For 17 crystals that contain tin, we calculated the volume per atom, density of states near the Fermi level and density with RPBE, using GPAW. The results are collected in the table below.

```
crystal    structure  volume per atom (Å³)  DOS within 0.2 eV of the Fermi level (states/eV per atom)  density (g/cm³)
Si2GeSn          R3m                  25.4                                                      0.045             4.04
SiSn            R-3m                  28.5                                                      0.205             4.27
SiSn3           P3m1                  33.0                                                      0.080             4.83
GeSn3Pb2        Imm2                  37.9                                                      0.200             6.16
SnSb          P4/mmm                  30.3                                                      0.577             6.59
LaNi2Sn2      I4/mmm                  21.7                                                      0.809             7.55
FeSn2         P4/mmm                  21.3                                                      0.566             7.60
Cu2AgSn        P-6m2                  19.2                                                      0.449             7.66
Cu2SnBi        P-6m2                  21.5                                                      0.416             8.79
Co2AgSn        F-43m                  15.7                                                      1.319             9.11
Ni2AgSn        F-43m                  15.5                                                      0.657             9.21
AgPd2Sn        F-43m                  17.8                                                      0.428            10.24
InAuPd3Sn       P3m1                  18.1                                                      0.424            11.47
AuPd3SnBi       P3m1                  19.5                                                      0.511            11.99
PtSn       NiAs type                  21.3                                                      0.402            12.26
AgAu2Sn        F-43m                  20.5                                                      0.279            12.58
IrSn       NiAs type                  20.2                                                      0.421            12.79
```

The volume per atom is largest for GeSn3Pb2 (37.9 Å³) and smallest for Ni2AgSn (15.5 Å³). As a rule, though not a strict one, the density decreases as the volume per atom increases.

One departure concerns AgAu2Sn and Co2AgSn. With 20.5 Å³, AgAu2Sn has a larger volume per atom than Co2AgSn with 15.7 Å³, but its density is higher: 12.58 g/cm³ compared with 9.11 g/cm³. Since density is the mean atomic mass divided by the volume per atom, the heavier atoms of AgAu2Sn (155.1 u, against 86.1 u for Co2AgSn) explain why it is denser despite its larger volume per atom. IrSn and Ni2AgSn form a further exception. At 20.2 Å³, IrSn has a larger volume per atom than Ni2AgSn, which reaches 15.5 Å³. Its density, however, is higher than that of Ni2AgSn, with 12.79 g/cm³ against 9.21 g/cm³. What makes IrSn denser than Ni2AgSn, even with its larger volume per atom, is the mass of its atoms: 155.5 u on average, against 86.0 u. Cu2AgSn and AuPd3SnBi have almost the same volume per atom (19.2 Å³ and 19.5 Å³) but a clearly different density: 7.66 g/cm³ against 11.99 g/cm³.